What we had here were 8 crystals of three elements, and for each of them we calculated the electronic permittivity and formation energy with PBEsol, using VASP.

```
crystal	electronic relative permittivity	formation energy (eV/atom)
Sr2BrN (R-3m)	5.14	-1.4330
ZrSi5N8 (F-43m)	6.42	-1.0893
NaBiF6 (Fm-3m)	1.89	-2.1641
ZnGeN2 (Pna2_1)	6.01	-0.3401
SrCaF4 (P4/nmm)	2.30	-3.9513
LuAlO3 (Imma)	4.23	-3.3738
MgBe3Te4 (P-43m)	7.07	-0.3988
K4H3Cl (Pm-3m)	2.69	-0.6270
```

Looking down the formation energy column, ZnGeN2 came out on top with -0.3401 eV/atom, while SrCaF4 was at the other end with -3.9513 eV/atom. We saw formation energy follow electronic permittivity in the main, so that a higher electronic permittivity usually went with a higher formation energy. One exception was Sr2BrN against K4H3Cl. Sr2BrN had the higher electronic permittivity (5.14 against 2.69), yet its formation energy was lower, -1.4330 eV/atom against -0.6270 eV/atom.